**Change in volume per atom and distance to the site's neighbours of point defects in crystals that contain oxygen**

Here we list 6 point defects in crystals that contain oxygen together with their change in volume per atom and distance to the site's neighbours. The values are results of PET-OMat-S calculations that we run in UPET 0.3.1.

```
crystal	crystal structure	defect	change in volume (%)	mean distance to neighbours (Å)
HfO2	P2_1/c	25% Y	5.03	2.2927
RuO2	rutile	6.25% Cl	4.24	2.2339
TiO2	P6_422	5.56% F	1.45	1.9609
BaSr2MgGe2O8	P-3m1	N-doped, cell of 28 atoms	0.38	1.7893
Zr3HfO8	I-42m	8.33% Bi	1.92	2.2794
BaSrTi2O6	I4mm	8.33% N	0.33	2.0480
```

- In most cases, a larger change in volume per atom goes together with a larger distance to the site's neighbours.
- Compare RuO2 with 6.25% Cl with Zr3HfO8 with 8.33% Bi: RuO2 with 6.25% Cl has the larger change in volume per atom, 4.24 % against 1.92 %, while its distance to the site's neighbours of 2.2339 Å is smaller than the 2.2794 Å of Zr3HfO8 with 8.33% Bi.
- The table places HfO2 with 25% Y at one end of the distance to the site's neighbours range, with 2.2927 Å, and N-doped BaSr2MgGe2O8 at the other, with 1.7893 Å.